Table of bulk modulus and lattice parameter a, calculated with PBE in CP2K, covering 7 crystals of space group P-43m that contain antimony. The column of mean atomic mass was worked out from the formulae, not calculated.

```
crystal,bulk modulus (GPa),mean atomic mass (u),a (Å)
Al4SbAs3,61.1,56.8,5.86
Ga4SbAs3,54.9,78.2,5.89
Al4Sb3As,52.1,68.5,6.12
Al3InSb4,46.3,85.4,6.33
In4SbAs3,44.9,100.7,6.32
AlIn3Sb4,39.9,107.3,6.55
In4Sb3As,38.8,112.4,6.55
```

In the series Al4SbAs3 5.86 Å, Ga4SbAs3 5.89 Å, In4SbAs3 6.32 Å, where a single element is exchanged down its group, each step increases the lattice parameter a. The lattice parameter a broadly runs against the bulk modulus: a higher bulk modulus usually comes with a smaller lattice parameter a. The trend fails for Al3InSb4 and In4SbAs3. Although the bulk modulus of Al3InSb4 is higher (46.3 GPa, against 44.9 GPa), its lattice parameter a is larger, at 6.33 Å against 6.32 Å. For the 4 entries that contain indium, the mean lattice parameter a comes to 6.44 Å, against 5.96 Å for the others.